**Calculated Poisson's ratio, Young's modulus and formation energy of crystals of two elements**

The table covers 10 crystals of two elements. Its columns give the Poisson's ratio, Young's modulus and formation energy. Every value comes from a calculation with AM05 in VASP.

```
crystal    structure  Poisson's ratio  Young's modulus (GPa)  formation energy (eV/atom)
NaBr       rock salt           0.2507                   28.4                     −1.5862
MgS        rock salt           0.2146                  132.1                     −1.3840
HfRu       CsCl type           0.2878                  276.4                     −0.7656
TaC        rock salt           0.2302                  565.9                     −0.6531
ThNi2    cubic Laves           0.3489                  131.0                     −0.3716
InAu2         I4/mmm           0.4199                   53.4                     −0.1534
NbMo       CsCl type           0.3296                  239.2                     −0.1272
NiSi2         I4/mmm           0.4361                   59.5                     −0.1221
ZnCu       CsCl type           0.3680                  105.5                     −0.1016
NbW3           Fm-3m           0.3069                  337.2                     −0.0728
```

In Poisson's ratio, NiSi2 leads the table with 0.4361. MgS comes last with 0.2146. In most pairs of crystals, the one with the higher Poisson's ratio also has the higher formation energy. InAu2 and NbW3 break the tendency. With 0.4199, the Poisson's ratio of InAu2 is higher than the 0.3069 of NbW3. Its formation energy, −0.1534 eV/atom, is lower than the −0.0728 eV/atom of NbW3.